Crystals with the rock-salt structure: minimum direct gaps

Calculated minimum direct gaps for 10 crystals with the rock-salt structure follow. Method: G0W0@PBE, program: ABINIT. Before this step, each structure was relaxed with PBE. The mean atomic mass column comes from the chemical formula, not from the calculations.

```
crystal  mean atomic mass (u)  minimum direct gap (eV)
BaTe                      132                     3.09
BaO                        77                     3.24
BaSe                      108                     3.40
MgSe                       52                     3.47
SrSe                       83                     4.13
MgS                        28                     5.06
AlN                        20                     6.87
MgO                        20                     6.90
NaCl                       29                     7.98
RbF                        52                     8.84
```

- The largest minimum direct gap in the table belongs to RbF (8.84 eV), the smallest to BaTe (3.09 eV).
- The table shows mean atomic mass falling as minimum direct gap rises. Crystals with a larger minimum direct gap mostly have a lower mean atomic mass.
- RbF and AlN break the pattern. Minimum direct gap: 8.84 eV for RbF, 6.87 eV for AlN. Mean atomic mass: 52 u for RbF, 20 u for AlN, so the mean atomic mass of RbF is higher.
- The 3 crystals that contain barium have a mean minimum direct gap of 3.24 eV. The others average 6.18 eV.
- Replacing one element by the next heavier one in its group lowers minimum direct gap each time: MgO 6.90 eV, MgS 5.06 eV, MgSe 3.47 eV.